The table lists electron affinity, band gap and ionisation energy for 6 single layers, all computed with optB88-vdW in Quantum ESPRESSO. The crystal structures used here were relaxed with r2SCAN first.

| crystal | electron affinity (eV) | band gap (eV) | ionisation energy (eV) |
|---|---|---|---|
| ZrHf3Te2Se4S2 | 5.05 | 0.212 | 5.26 |
| BiBr3 | 4.47 | 2.979 | 7.45 |
| ZrHfTeSe2S | 5.10 | 0.180 | 5.28 |
| BiCl3 | 4.60 | 3.388 | 7.98 |
| Zr3HfTe2Se4S2 | 5.13 | 0.175 | 5.31 |
| Hf2TeSe2S | 4.99 | 0.249 | 5.24 |

- A larger electron affinity usually goes with a smaller band gap.
- Compare BiCl3 and BiBr3: the electron affinity of BiCl3 is larger (4.60 eV against 4.47 eV), while its band gap is larger (3.388 eV against 2.979 eV).
- For the 3 entries that contain zirconium, the band gap averages 0.189 eV. The remaining ones average 2.205 eV.
- The band gap ranges from 0.175 eV for Zr3HfTe2Se4S2 to 3.388 eV for BiCl3.